Poisson's ratio, Debye temperature and mean nearest-neighbour distance of crystals of space group P4/mmm

For 16 crystals of space group P4/mmm we computed the Poisson's ratio, Debye temperature and mean nearest-neighbour distance with PBEsol in GPAW, and the results are collected in the table.

\begin{tabular}{lrrr}
\hline
crystal & Poisson's ratio & elastic Debye temperature (K) & mean nearest-neighbour distance (Å) \\
\hline
TiVC2 & 0.2075 & 979 & 2.101 \\
HfNbC2 & 0.2034 & 653 & 2.259 \\
ZrTaC2 & 0.2079 & 647 & 2.261 \\
TaWC2 & 0.2525 & 570 & 2.195 \\
CaCuO2 & 0.2794 & 555 & 2.059 \\
BaTaNO2 & 0.2300 & 535 & 2.215 \\
TaWSi2Ge2 & 0.1855 & 512 & 2.650 \\
ScAlIn2O6 & 0.3461 & 465 & 2.032 \\
LiMg & 0.2427 & 431 & 2.962 \\
TaNbGa6 & 0.2282 & 424 & 2.677 \\
FeCu & 0.3418 & 403 & 2.455 \\
Al2PtMo & 0.3469 & 354 & 2.669 \\
CaHgF4 & 0.3621 & 296 & 2.364 \\
Ta2PtW & 0.3524 & 283 & 2.779 \\
CdPtS2 & 0.3534 & 273 & 2.575 \\
SrLi4Se2I2 & 0.3108 & 191 & 2.687 \\
\hline
\end{tabular}

CaHgF4 has the highest Poisson's ratio in the table, at 0.3621, and TaWSi2Ge2 has the lowest Poisson's ratio, at 0.1855. Crystals with a higher Debye temperature tend to have a lower Poisson's ratio, though this is not a strict rule. Compare CaCuO2 with TaNbGa6. Although CaCuO2 has a higher Debye temperature (555 K versus 424 K), its Poisson's ratio is higher (0.2794 versus 0.2282). Likewise, ZrTaC2 has a higher Debye temperature than TaWSi2Ge2 (647 K and 512 K), whereas its Poisson's ratio, 0.2079, is higher than the 0.1855 of TaWSi2Ge2. The 3 crystals that contain platinum have a mean Poisson's ratio of 0.3509, the others one of 0.2614.